The defect formation energy and gap between filled and empty levels given here for 13 oxygen vacancies in crystals that contain oxygen are calculated values (r2SCAN, VASP).

```
crystal     crystal structure                                                     defect  defect formation energy (eV)  gap between filled and empty levels (eV)
Ba2ZnGe2O7            P-42_1m                 O vacancy (next to 1 Ge), cell of 23 atoms                           3.6                                       3.2
K3NbO8                  I-42m                  O vacancy (3-fold site), cell of 23 atoms                          −0.1                                       3.2
Lu3GaO6                   R-3                  O vacancy (site 1 of 2), cell of 39 atoms                           6.3                                       3.2
K2WO4                    C2/m                  O vacancy (site 1 of 3), cell of 27 atoms                           5.0                                       3.0
Ge4PbO9                    C2                  O vacancy (site 2 of 5), cell of 27 atoms                           3.9                                       2.8
MgZnSiO4                 Imma  O vacancy (next to 1 Mg, 2 Si and 1 Zn), cell of 27 atoms                           6.2                                       2.5
Mg4SiSnO8               F-43m                 O vacancy (next to 1 Si), cell of 27 atoms                           6.7                                       1.8
Y2O3                     R-3c                                O vacancy, cell of 29 atoms                           0.7                                       1.6
ScTaO4                   P2/c        O vacancy (next to 2 Sc and 1 Ta), cell of 23 atoms                           7.1                                       1.2
MgV2O6                   C2/m                  O vacancy (2-fold site), cell of 26 atoms                           4.4                                       0.6
Ba2LaTaO6                 R-3                                O vacancy, cell of 29 atoms                           6.8                                       0.5
WO3                    P2_1/c                  O vacancy (site 6 of 6), cell of 31 atoms                           1.9                                       0.0
Ti3O                    P-31c                  O vacancy (site 2 of 2), cell of 47 atoms                          −0.1                                       0.0
```

The gap between filled and empty levels and the defect formation energy show no systematic relation here. The defects are treated as neutral. Defect energies are given with respect to exchange of atoms with the pure elements.